# Calculated minimum direct gaps of crystals of 5 elements

This table gives minimum direct gaps for 10 crystals of 5 elements. Calculations done in GPAW at the RPBE level. Note on geometry. Relaxed earlier with PBE, a different method. Mean atomic mass was taken from the chemical formula. No calculation involved.

```
crystal         structure  minimum direct gap (eV)  mean atomic mass (u)
LuScAlInO6             R3                     3.71                  45.8
Li2Ga2SiGe3O12         P1                     3.30                  29.6
ScAlInBiO6             R3                     3.29                  49.2
BaSrTiSnO6           Pmmm                     2.90                  48.8
KLiTaNbO6              R3                     2.69                  41.6
BaSrZrPbO6           Pmmm                     1.82                  61.9
RbHf2AlS5O           Amm2                     1.46                  64.6
KHf2AlS5O            Amm2                     1.39                  59.9
HfTiInCuO6             R3                     1.10                  50.1
Al3GaSbAs2P          Amm2                     0.76                  56.7
```

LuScAlInO6 has the largest minimum direct gap in the table, 3.71 eV. Al3GaSbAs2P has the smallest, 0.76 eV. Trend: larger minimum direct gap, lower mean atomic mass. It holds for most rows, not all. One case that does not fit: BaSrZrPbO6 against HfTiInCuO6. The minimum direct gap of BaSrZrPbO6 is larger (1.82 eV against 1.10 eV). Its mean atomic mass is higher (61.9 u against 50.1 u). Of these crystals, 3 contain hafnium. Their minimum direct gaps average 1.32 eV, against 2.64 eV for the others.